# Table of density and mean nearest-neighbour distance for crystals of space group P3m1 that contain carbon

LDA calculations in VASP 6.6.1 supply the density and mean nearest-neighbour distance for the 13 crystals of space group P3m1 that contain carbon of this table. The column of mean atomic mass is taken from the formula of each crystal.

<table>
<tr><th>crystal</th><th>mean atomic mass (u)</th><th>density (g/cm³)</th><th>mean nearest-neighbour distance (Å)</th></tr>
<tr><td>TaWC2</td><td>97.2</td><td>12.41</td><td>2.016</td></tr>
<tr><td>VSiC2</td><td>25.8</td><td>4.03</td><td>1.887</td></tr>
<tr><td>Si6GeSn2C7</td><td>35.2</td><td>4.64</td><td>1.951</td></tr>
<tr><td>TiSi7C8</td><td>21.3</td><td>3.37</td><td>1.887</td></tr>
<tr><td>TiNb2CN2</td><td>45.6</td><td>7.36</td><td>2.161</td></tr>
<tr><td>NbCr2Al2MoC2</td><td>46.4</td><td>6.38</td><td>2.162</td></tr>
<tr><td>MoSi3C4</td><td>28.5</td><td>4.40</td><td>1.893</td></tr>
<tr><td>GeSn4C3</td><td>72.9</td><td>6.60</td><td>2.237</td></tr>
<tr><td>Tl2CO</td><td>109.2</td><td>10.24</td><td>2.242</td></tr>
<tr><td>NbSi2C3</td><td>30.9</td><td>4.49</td><td>1.921</td></tr>
<tr><td>HfNb2CN2</td><td>67.4</td><td>10.34</td><td>2.200</td></tr>
<tr><td>HfC</td><td>95.3</td><td>10.51</td><td>2.131</td></tr>
<tr><td>ZrNb2CN2</td><td>52.8</td><td>7.89</td><td>2.216</td></tr>
</table>

As a rule, the mean nearest-neighbour distance is larger where the mean atomic mass is higher, with some exceptions. One exception is TaWC2. It has a higher mean atomic mass than ZrNb2CN2, 97.2 u against 52.8 u, but a smaller mean nearest-neighbour distance, 2.016 Å against 2.216 Å.

The tendency also fails for HfC compared with NbCr2Al2MoC2. Although HfC has a higher mean atomic mass, 95.3 u against 46.4 u, its mean nearest-neighbour distance is smaller: 2.131 Å against 2.162 Å. Going down the group in TiNb2CN2 2.161 Å, ZrNb2CN2 2.216 Å, HfNb2CN2 2.200 Å, the mean nearest-neighbour distance does not change in one direction.

Volumes from LDA are usually slightly smaller than measured ones, which makes the densities slightly too high.